### Results for point defects in crystals that contain magnesium: distance to the site's neighbours and change in volume per atom

The table below gives the distance to the site's neighbours and change in volume per atom of 8 point defects in crystals that contain magnesium. All values were calculated with PET-OMat-S+D3(BJ) in UPET.

```
crystal    crystal structure                                                                defect  mean distance to neighbours (Å)  change in volume (%)
Mg2ZnCdO4               P4mm                                            Sb-doped, cell of 32 atoms                            2.234                 5.300
MgSiP2                 I-42d                                                                10% In                            2.510                 2.258
MgBr2              CdI2 type  Te-doped, −0.5% biaxial strain in the (0001) plane, cell of 27 atoms                            2.841                 2.149
MgHgSe2                 P3m1                                            Sb-doped, cell of 36 atoms                            2.773                 1.543
Mg7ZnO8                 Cmmm                                             N-doped, cell of 32 atoms                            2.095                 1.192
CaMgC2O6                 R-3                                             B-doped, cell of 40 atoms                            1.380                 0.824
Mg2ZnO3                P-6m2                                            Al-doped, cell of 36 atoms                            1.899                -0.119
NaMgSb                P4/nmm                                            Cu-doped, cell of 24 atoms                            3.127                -3.230
```

The largest distance to the site's neighbours in the table belongs to Cu-doped NaMgSb, at 3.127 Å. The smallest belongs to B-doped CaMgC2O6, at 1.380 Å. We see no clear connection between the distance to the site's neighbours and the change in volume per atom of these crystals. The mean distance to the site's neighbours is 1.902 Å for the 4 crystals that contain oxygen and 2.813 Å for all others.